Below you will find 10 crystals that contain nitrogen. Their transverse speed of sound, elastic constant C11 and elastic constant C12 were computed with PET-OMat-S+D3(BJ) in UPET.

```
crystal       structure  transverse speed of sound (km/s)  C11 (GPa)  C12 (GPa)
BN             wurtzite                              10.5        943     157.60
Sc2Al2InN5         R-3m                               5.3        426     129.07
Sc5InN6          P4/mmm                               5.3        406      85.70
InBN2             P-4m2                               4.1        370      75.28
AlN         zinc blende                               6.2        297     149.12
GaN         zinc blende                               4.2        261     131.21
GaIn2N3           I-4m2                               3.1        247      54.56
Al2PN               R3m                               4.7        195      54.25
YInN2             P-4m2                               2.3        181      68.92
In6As5N            P31m                               2.1         96      46.59
```

The elastic constant C11 ranges from 96 GPa for In6As5N up to 943 GPa for BN. On the whole, a higher transverse speed of sound goes with a higher elastic constant C11 in this table. Expect some exceptions. The tendency does not hold for Al2PN and InBN2. The transverse speed of sound of Al2PN is 4.7 km/s and that of InBN2 is 4.1 km/s, but the elastic constant C11 of Al2PN (195 GPa) is lower than that of InBN2 (370 GPa).